# Lattice parameter a, maximum zone-centre phonon frequency without LO shift and minimum optical phonon frequency across crystals of space group P-3m1 that contain phosphorus

This covers 7 crystals of space group P-3m1 that contain phosphorus. For each one the table gives lattice parameter a, maximum zone-centre phonon frequency without LO shift and minimum optical phonon frequency, calculated with PBEsol in SIESTA 5.4.2.

```
crystal  a (Å)  max. phonon at Γ, no LO shift (cm⁻¹)  min. optical phonon at Γ (cm⁻¹)
HfCu2P2  3.764                                 364.7                            118.1
Mg3P2    4.171                                 340.9                            171.6
BaZn2P2  4.121                                 305.9                             96.8
BaMg2P2  4.369                                 304.7                            109.5
BaPb2P2  4.227                                 271.1                             44.7
BaCd2P2  4.382                                 261.7                             71.6
BaHg2P2  4.398                                 243.8                             46.0
```

If you sort by lattice parameter a, the maximum zone-centre phonon frequency without LO shift mostly drops as you go. A larger lattice parameter a tends to mean a lower maximum zone-centre phonon frequency without LO shift. Compare Mg3P2 with BaZn2P2. Mg3P2 has a larger lattice parameter a (4.171 Å against 4.121 Å). Its maximum zone-centre phonon frequency without LO shift, though, is higher: 340.9 cm⁻¹ against 305.9 cm⁻¹. Look at BaZn2P2 4.121 Å, BaCd2P2 4.382 Å, BaHg2P2 4.398 Å. One element goes down its group, and the lattice parameter a goes up every time. HfCu2P2 has the smallest lattice parameter a here, 3.764 Å. At the other end is BaHg2P2, with 4.398 Å.